The following table gives the calculated lattice parameter a and bulk modulus of 10 crystals of space group Pmmm that contain carbon. The calculations were carried out with MACE-MPA-0 in MACE 0.3.16.

```
crystal      a (Å)  bulk modulus (GPa)
Lu2CoRuC2     3.55               149.7
Mg2Co3Ni3C2   3.79               153.5
Mn3In2Ru3C2   3.97               185.1
ZrHf3AsC3     3.37               193.2
ZrHf3PC3      3.36               202.7
Zr4CN3        3.29               250.7
ZrHf3C3O      3.29               260.9
HfTi3C2N2     3.10               280.5
ZrHf3C3N      3.29               289.8
V4CN3         2.92               304.3
```

Among the crystals listed, Mn3In2Ru3C2 has the largest lattice parameter a, at 3.97 Å, whereas the smallest lattice parameter a, 2.92 Å, belongs to V4CN3. The lattice parameter a tends to be smaller where the bulk modulus is higher.

The tendency does not hold for Mn3In2Ru3C2 and Lu2CoRuC2. Here Mn3In2Ru3C2 has the higher bulk modulus (185.1 GPa, against 149.7 GPa for Lu2CoRuC2), but its lattice parameter a, 3.97 Å, is larger than the 3.55 Å found for Lu2CoRuC2. When the 4 crystals that contain nitrogen are taken separately, their lattice parameters a average 3.15 Å. The other crystals average 3.56 Å.